**Point defects in crystals that contain sulfur: distance to the site's neighbours, change in volume per atom and maximum gap near the Fermi level**

For 10 point defects in crystals that contain sulfur the table gives distance to the site's neighbours, change in volume per atom and maximum gap near the Fermi level, each value calculated at the GFN1-xTB level with tblite.

```
crystal   crystal structure                                                                defect  mean distance to neighbours (Å)  change in volume (%)  max. gap near the Fermi level (eV)
MoSeS                   R3m                      6.25% Cl, −3% biaxial strain in the (0001) plane                            2.606                   0.7                               0.959
WMoSeS3                P3m1                                                              8.33% Cl                            2.603                   1.9                               1.045
MoS2               P6_3/mmc  As-doped, +3.6% biaxial strain in the (0001) plane, cell of 24 atoms                            2.601                  -1.3                               0.697
W2Se3S                 C2/m                                                              8.33% Cl                            2.542                   0.1                               0.388
W3MoS8                 Pmm2                                            Se-doped, cell of 24 atoms                            2.541                   0.6                               1.530
WSeS                   P3m1                                                              8.33% As                            2.523                  -2.0                               0.820
WMoSe2S2               P3m1   P-doped, −1.5% biaxial strain in the (0001) plane, cell of 24 atoms                            2.520                  -0.9                               0.616
TiS2               I4_1/amd                                            Sc-doped, cell of 24 atoms                            2.430                   0.3                               0.248
WS2                     R3m                                                                 25% V                            2.360                  -4.3                               0.659
WMoS4                 P-6m2                                             N-doped, cell of 24 atoms                            2.003                  -1.3                               0.223
```

If you run down the column, Se-doped W3MoS8 has the largest maximum gap near the Fermi level at 1.530 eV, and N-doped WMoS4 has the smallest at 0.223 eV. Looking across the table, a larger distance to the site's neighbours tends to come with a larger maximum gap near the Fermi level. An exception is MoSeS with 6.25% Cl: its distance to the site's neighbours is larger than that of Se-doped W3MoS8 (2.606 Å against 2.541 Å), yet its maximum gap near the Fermi level is smaller (0.959 eV against 1.530 eV). With distances to the site's neighbours of 2.541 Å and 2.523 Å, Se-doped W3MoS8 and WSeS with 8.33% As are practically level, while their maximum gaps near the Fermi level, 1.530 eV and 0.820 eV, differ clearly.